# Values of shear modulus, mean nearest-neighbour distance and bulk modulus in a set of crystals of space group Cm that contain oxygen

The table lists the shear modulus, mean nearest-neighbour distance and bulk modulus of 9 crystals of space group Cm that contain oxygen, calculated with MACE-MPA-0 in MACE 0.3.16. The mean atomic mass was obtained from the formula of each crystal, not calculated.

```
crystal     shear modulus (GPa)  mean nearest-neighbour distance (Å)  mean atomic mass (u)  bulk modulus (GPa)
BaSr3I4O2                     8                               2.8152                    94               24.84
LaLuTaAsO8                   75                               1.9590                    58              156.84
LuY3O6                       42                               2.2570                    54              148.27
Gd2AlGaO6                    59                               1.9607                    51              140.00
Al3InCd2O8                   47                               1.9656                    39              157.60
Y2ScAlO6                     40                               1.9846                    35               85.45
Ti3NbO8                      49                               1.8946                    30              149.77
Mg6ZnCdO8                    41                               1.9964                    28              111.12
Li3AlGa2O6                   41                               1.8146                    24               84.43
```

Al3InCd2O8 has the highest bulk modulus (157.60 GPa) and BaSr3I4O2 the lowest bulk modulus (24.84 GPa). The bulk modulus is usually higher where the shear modulus is higher. The trend does not hold for Gd2AlGaO6 and Al3InCd2O8, among others: Gd2AlGaO6 has the higher shear modulus of the two (59 GPa against 47 GPa) but a lower bulk modulus (140.00 GPa against 157.60 GPa).